Films that contain germanium: ionisation energy, electron affinity and minimum direct gap

Using VASP at the HSE06 level, we obtain the ionisation energy, electron affinity and minimum direct gap for 16 films that contain germanium. The table below summarizes them. The geometries rest on PBEsol, with which we relax each crystal before the calculations reported here.

```
crystal            crystal structure                   film  ionisation energy (eV)  electron affinity (eV)  minimum direct gap (eV)
SiGeO4(001)                  P-42_1m                  5.6 Å                     9.4                    4.66                     5.05
GeO2(100)                     rutile                  4.4 Å                     9.9                    5.64                     4.45
MgGeO3(001)                     C2/c                 10.2 Å                     7.5                    3.34                     4.24
GeSnO4(001)                  P-42_1m                  6.1 Å                     9.2                    6.17                     3.10
ZnGeN2(010)                   Pna2_1                 16.0 Å                     6.8                    3.90                     2.95
SiGe5(100)                      Imm2        4.0 Å, H-capped                     5.4                    2.60                     2.89
SiGe(11-20)                     P3m1        5.9 Å, H-capped                     5.2                    2.97                     2.19
Ge3S2O4(101)                       –  7 Å, S at the surface                     6.9                    4.83                     2.07
SiGe3(11-20)                    P3m1       11.9 Å, H-capped                     4.8                    3.25                     1.80
Ge3Sn3S4O8(001)                    –  8 Å, S at the surface                     6.9                    5.57                     1.67
GeSn(110)                zinc blende        8.7 Å, H-capped                     4.8                    3.44                     1.57
Ge5Te2Se2S(010)                   Cm                  4.0 Å                     5.2                    3.83                     1.57
CdCu2GeSe4(100)                I-42m                 14.3 Å                     6.2                    4.75                     1.47
Ge3Sn2Te3Se2(010)                 Cm                  8.3 Å                     4.8                    3.78                     1.05
GeTe(11-20)                      R3m                 10.4 Å                     4.9                    4.10                     0.96
Ge2Sb2Te5(100)                   P-1                 10.2 Å                     4.8                    4.31                     0.79
```

As a rule, though not without exception, the crystals with the larger minimum direct gap also show the higher ionisation energy. SiGe3(11-20) and CdCu2GeSe4(100) depart from the trend. With a minimum direct gap of 1.80 eV, SiGe3(11-20) exceeds CdCu2GeSe4(100) (1.47 eV), yet the ionisation energy of SiGe3(11-20), 4.8 eV, is lower than that of CdCu2GeSe4(100), 6.2 eV.